Results for crystals with the rutile structure: shear modulus and minimum optical phonon frequency

Calculations with PBEsol in GPAW provided the shear modulus and minimum optical phonon frequency of 9 crystals with the rutile structure, which are listed in the table below.

```
crystal  shear modulus (GPa)  min. optical phonon at Γ (cm⁻¹)
CoF2                   21.96                               70
FeF2                   33.41                               62
ZnF2                   35.85                               61
NiF2                   39.97                               67
MgF2                   50.60                               76
HfO2                  103.02                               96
TiO2                  110.50                               89
GeO2                  133.76                              142
SiO2                  205.69                              212
```

Of all entries, SiO2 shows the highest minimum optical phonon frequency and ZnF2 the lowest, with values of 212 cm⁻¹ and 61 cm⁻¹. For most pairs of crystals, the one with the higher shear modulus also has the higher minimum optical phonon frequency. One counterexample is ZnF2, whose shear modulus of 35.85 GPa is higher than that of CoF2 (21.96 GPa). Its minimum optical phonon frequency of 61 cm⁻¹ is nevertheless lower than the 70 cm⁻¹ found for CoF2. The mean minimum optical phonon frequency is 135 cm⁻¹ among the 4 crystals that contain oxygen and 67 cm⁻¹ among the others.